16 crystals that contain aluminium with their mean nearest-neighbour distance, minimum optical phonon frequency and elastic constant C11, calculated with PET-OMat-S in UPET.

```
crystal              mean nearest-neighbour distance (Å)  min. optical phonon at Γ (cm⁻¹)  C11 (GPa)
ScAl3C3 (P-6m2)                                    2.022                               51     233.88
Al2Ga3Sb2P3 (R3m)                                  2.443                               37     106.05
La2AlCoO6 (P4/mmm)                                 2.058                               77     320.69
Al3In2P5 (R3m)                                     2.413                               43     129.06
La6AlSn (P4/mmm)                                   3.526                               38      53.49
Sc6Al2CN (Fm-3m)                                   2.413                              109     217.41
AlGa2AsP2 (I-4m2)                                  2.407                               82     139.38
Al5Co4Pt (P4/mmm)                                  2.496                               59     294.87
AlGaIn2Sb4 (P3m1)                                  2.759                               26      69.20
Al5Sb2As2P (R3m)                                   2.508                               42     106.95
LiAlC2O6 (R-3)                                     1.451                              205     233.10
ScAl2InN4 (R-3m)                                   2.140                              111     417.69
YAl3NiPd (P6_3/mmc)                                2.651                               81     177.31
YScAl2N4 (R3m)                                     2.179                              126     378.42
ZnAl6Hg (P4/mmm)                                   2.854                              −32      93.83
AlAs (Pa-3)                                        2.441                               82     113.04
```

- Where mean nearest-neighbour distance is larger, elastic constant C11 is mostly lower.
- Al5Co4Pt and AlGa2AsP2 go against this. Al5Co4Pt has the larger mean nearest-neighbour distance (2.496 Å against 2.407 Å) but a higher elastic constant C11 (294.87 GPa against 139.38 GPa).
- Mean elastic constant C11: 337.84 GPa for the 3 crystals that contain nitrogen, 159.30 GPa for the rest.
- Of all entries, ScAl2InN4 has the highest elastic constant C11 and La6AlSn the lowest elastic constant C11, with 417.69 GPa and 53.49 GPa.
- For Al5Co4Pt and Al5Sb2As2P, mean nearest-neighbour distance is nearly equal at 2.496 Å and 2.508 Å, yet elastic constant C11 is 294.87 GPa and 106.95 GPa.

Any negative frequency in the table represents an imaginary phonon mode, meaning that the structure cannot be stable in this form. Whether each of these crystals can be made is not shown by such calculations, and some are known only on paper.